Each of the 10 crystals that contain cobalt below appears with its Poisson's ratio and elastic constant C33. The values come from calculations with MEAM in LAMMPS.

```json
[
  {"crystal": "Co3Pd2", "structure": "I4/mmm", "Poisson's ratio": 0.2724, "C33 (GPa)": 504.5},
  {"crystal": "MnCo3", "structure": "R-3m", "Poisson's ratio": 0.3951, "C33 (GPa)": 359.1},
  {"crystal": "FeCo2Ni", "structure": "P3m1", "Poisson's ratio": 0.3211, "C33 (GPa)": 341.7},
  {"crystal": "Co2Ni", "structure": "CdI2 type", "Poisson's ratio": 0.3132, "C33 (GPa)": 336.0},
  {"crystal": "MnFeCo6", "structure": "P4/mmm", "Poisson's ratio": 0.3286, "C33 (GPa)": 266.6},
  {"crystal": "Co2Cu", "structure": "I4/mmm", "Poisson's ratio": 0.3176, "C33 (GPa)": 263.2},
  {"crystal": "MnFe2Co", "structure": "P4mm", "Poisson's ratio": 0.3383, "C33 (GPa)": 241.3},
  {"crystal": "Fe7Co4Ni3", "structure": "P4/mmm", "Poisson's ratio": 0.3596, "C33 (GPa)": 223.0},
  {"crystal": "MnCo7", "structure": "P4/mmm", "Poisson's ratio": 0.3588, "C33 (GPa)": 216.7},
  {"crystal": "Al3Co", "structure": "P4/mmm", "Poisson's ratio": 0.3092, "C33 (GPa)": 137.6}
]
```

The Poisson's ratio varies from crystal to crystal without any evident link to the elastic constant C33.